**Calculated degree of spin polarisation near the Fermi level and mean nearest-neighbour distance across crystals that contain manganese**

Calculations with AM05 in VASP supply the degree of spin polarisation near the Fermi level and mean nearest-neighbour distance of the 13 crystals that contain manganese gathered in the following table.

| crystal | degree of spin polarisation (%) | mean nearest-neighbour distance (Å) |
|---|---|---|
| MnN (wurtzite) | 41.0 | 1.836 |
| MnN (rock salt) | 15.2 | 2.022 |
| MnAg2N2 (P-3m1) | 35.9 | 2.164 |
| NbMnP2 (P-3m1) | 3.1 | 2.353 |
| MnNi3 (Cu3Au type) | 12.6 | 2.475 |
| MnNiSb (half-Heusler) | 93.2 | 2.517 |
| MnFeNiPt (Pmmm) | 25.2 | 2.561 |
| MnAl2FeSn2 (P-4m2) | 61.9 | 2.561 |
| MnRh2Ge (Heusler) | 4.3 | 2.592 |
| MnPtSb (half-Heusler) | 83.8 | 2.656 |
| Ta3Mn3Sn2 (P-6m2) | 15.7 | 2.691 |
| MnBi (NiAs type) | 0.1 | 2.815 |
| Sc3Mn3Sn2 (P-6m2) | 32.7 | 2.888 |

Judging from this table, the mean nearest-neighbour distance says little about the degree of spin polarisation near the Fermi level. Similar in mean nearest-neighbour distance (2.561 Å and 2.592 Å), the crystals MnAl2FeSn2 and MnRh2Ge nonetheless differ markedly in degree of spin polarisation near the Fermi level, at 61.9 % and 4.3 %.